Calculated values: mean nearest-neighbour distance and density of states near the Fermi level of crystals that contain palladium

Calculation setup: revPBE, code SIESTA. The table gives mean nearest-neighbour distance and density of states near the Fermi level for 17 crystals that contain palladium. Unlike the other columns, mean atomic mass follows from the formula and was not calculated.

| crystal | structure | mean atomic mass (u) | mean nearest-neighbour distance (Å) | DOS within 0.2 eV of the Fermi level (states/eV per atom) |
|---|---|---|---|---|
| Co3PdSi4 | Pm | 49.4 | 2.3130 | 0.4 |
| Ni3PdSi3Ge | Pm | 54.9 | 2.3630 | 0.3 |
| CoPdPt2Si4 | Pm | 83.5 | 2.3915 | 0.3 |
| PdPt2RuSi4 | Pm | 88.7 | 2.4528 | 0.4 |
| CoPdPt2Si2Ge2 | I4mm | 94.6 | 2.4654 | 0.2 |
| PdPt3Si3Ge | Pm | 106.1 | 2.4744 | 0.3 |
| TiPdPt2Si4 | Pm | 82.1 | 2.4931 | 0.6 |
| Pd4Si3Ge | Pm | 72.8 | 2.4993 | 0.3 |
| CoNi3PdPt3 | P-4m2 | 115.8 | 2.6072 | 1.2 |
| Pd2Ge | P6_3/mmc | 95.2 | 2.6350 | 0.6 |
| Al2AgPd | Heusler | 67.1 | 2.7387 | 0.2 |
| FePd3 | Cu3Au type | 93.8 | 2.7664 | 0.8 |
| Al2CdPd | Heusler | 68.2 | 2.8210 | 0.6 |
| CuPdSn8 | C222 | 112.0 | 2.8534 | 0.4 |
| PdSn4 | Ccce | 116.3 | 2.8649 | 0.4 |
| AgPdSn8 | C222 | 116.4 | 2.8791 | 0.5 |
| AuPdSn8 | C222 | 125.3 | 2.8807 | 0.5 |

As a rule, mean nearest-neighbour distance and mean atomic mass go up together here: a larger mean nearest-neighbour distance mostly comes with a higher mean atomic mass. Al2CdPd and PdPt3Si3Ge do not fit the tendency. The mean nearest-neighbour distance of Al2CdPd is larger (2.8210 Å against 2.4744 Å), while its mean atomic mass is lower (68.2 u against 106.1 u). In the series CuPdSn8 2.8534 Å, AgPdSn8 2.8791 Å, AuPdSn8 2.8807 Å, only one element changes, down a group, and mean nearest-neighbour distance increases each time.